### Table of outward shift of the neighbours and density of states near the Fermi level for point defects in crystals that contain selenium

Here we collect calculated outward shift of the neighbours and density of states near the Fermi level for 9 point defects in crystals that contain selenium. The calculations used PBE+D3(BJ) and were run in the unnamed code.

| crystal | crystal structure | defect | mean outward shift of neighbours (Å) | DOS within 0.4 eV of the Fermi level (states/eV per atom) |
|---|---|---|---|---|
| Nb3VSe8 | P3m1 | Nb vacancy (site 1 of 3), cell of 35 atoms | -0.075 | 0.7 |
| NbSeS | P6_3mc | S vacancy, cell of 23 atoms | 0.182 | 0.6 |
| Nb2Se3S | P3m1 | Nb vacancy (next to 6 Se), cell of 23 atoms | -0.024 | 0.6 |
| Ta3NbSeS7 | P3m1 | S vacancy (site 6 of 7), cell of 35 atoms | 0.231 | 0.6 |
| NbWSe2S2 | P3m1 | Se-on-W antisite, cell of 24 atoms | 0.103 | 0.5 |
| Hf3TaTeSe7 | P3m1 | Se vacancy (site 7 of 7), cell of 35 atoms | 0.269 | 0.4 |
| Nb2W2Se3S5 | P3m1 | S-on-Se antisite (site 2 of 3), cell of 48 atoms | -0.035 | 0.4 |
| ZrTi2Se5S | P3m1 | S-on-Se antisite (site 4 of 5), cell of 36 atoms | -0.041 | 0.3 |
| AuSe | C2/m | Se-on-Au antisite (2-fold site), cell of 36 atoms | 0.146 | 0.2 |

Sorting the table by outward shift of the neighbours does not bring the density of states near the Fermi level into any recognizable order. The outward shift of the neighbours ranges from -0.075 Å for the Nb vacancy in Nb3VSe8 to 0.269 Å for the Se vacancy in Hf3TaTeSe7.